# Crystals of three elements: minimum direct gaps

The table lists the minimum direct gaps of 12 crystals of three elements, calculated with LDA in GPAW. Structural relaxation had been carried out beforehand with PBEsol. The mean atomic mass needs no calculation beyond the formula itself.

```
crystal,structure,mean atomic mass (u),minimum direct gap (eV)
BaBe2N2,I4/mcm,37,1.249
AlAgO2,Pna2_1,42,0.950
YTaO4,P2_1,56,3.228
CsKCl2,Cmcm,61,4.292
Ga4As3P,Pc,67,0.646
KAuO2,Cmcm,67,1.782
K2SeBr6,Fm-3m,71,1.823
LaLuO3,Pnma,72,4.105
ZnPbS2,Cm,84,1.409
NbAg3Se4,P-43m,92,1.738
CsHgBr3,P6_3mc,115,1.541
CsPbBr3,Pnma,116,2.736
```

No clear link between the mean atomic mass and the minimum direct gap can be seen here. CsKCl2 has the largest minimum direct gap in the table (4.292 eV) and Ga4As3P the smallest (0.646 eV).